The table below lists the ionisation energy, band gap, electron affinity and surface energy of 15 films with (11-20) faces, all calculated with PBEsol in VASP.

| crystal | crystal structure | film | ionisation energy (eV) | band gap (eV) | electron affinity (eV) | surface energy (J/m²) |
|---|---|---|---|---|---|---|
| InF3(11-20) | R-3c | 10.8 Å | 9.6 | 2.9 | 6.70 | 0.716 |
| GaAlP2(11-20) | P3m1 | 3.8 Å | 5.9 | 2.0 | 3.87 | 0.729 |
| MgTiBi2O6(11-20) | R-3 | 11.3 Å | 5.7 | 2.0 | 3.75 | 0.938 |
| Cd5TeS4(11-20) | R3m | 6.3 Å | 5.7 | 1.6 | 4.06 | 0.372 |
| HgZnTe2(11-20) | P3m1 | 6.7 Å | 5.3 | 1.5 | 3.78 | 0.199 |
| AlAgS2(11-20) | P3m1 | 8.7 Å | 5.8 | 1.4 | 4.40 | 0.445 |
| AlGaIn2O6(11-20) | R-3 | 7.9 Å | 6.5 | 1.4 | 5.15 | 1.037 |
| InBSbN(11-20) | R3m | 3.6 Å | 4.8 | 1.3 | 3.50 | 0.496 |
| SnPb4Se5(11-20) | R-3m | 4.3 Å | 4.7 | 1.3 | 3.34 | 0.267 |
| AlGa3Sb4(11-20) | P3m1 | 4.3 Å | 5.2 | 1.3 | 3.87 | 0.467 |
| LiInTe2(11-20) | P3m1 | 11.3 Å | 5.4 | 0.9 | 4.45 | 0.246 |
| CdO(11-20) | wurtzite | 5.5 Å | 5.9 | 0.9 | 4.97 | 0.869 |
| AlInAsP(11-20) | R3m | 16.3 Å | 5.0 | 0.9 | 4.16 | 0.614 |
| SnPb4TeSe4(11-20) | R3m | 8.7 Å | 4.6 | 0.8 | 3.82 | 0.350 |
| LiBiO3(11-20) | R-3c | 8.1 Å | 7.2 | 0.3 | 6.88 | 1.172 |

The largest electron affinity in the table belongs to LiBiO3(11-20) (6.88 eV), while SnPb4Se5(11-20) has the smallest (3.34 eV). The ionisation energy and the electron affinity tend to rise together: most crystals with a higher ionisation energy also have a larger electron affinity.

Not every pair follows this rule. With 5.9 eV against 5.4 eV, GaAlP2(11-20) has a higher ionisation energy than LiInTe2(11-20), but its electron affinity is smaller: 3.87 eV compared with 4.45 eV. Averaged over the 4 crystals that contain oxygen, the electron affinity is 5.19 eV. For the remaining crystals the mean is 4.18 eV.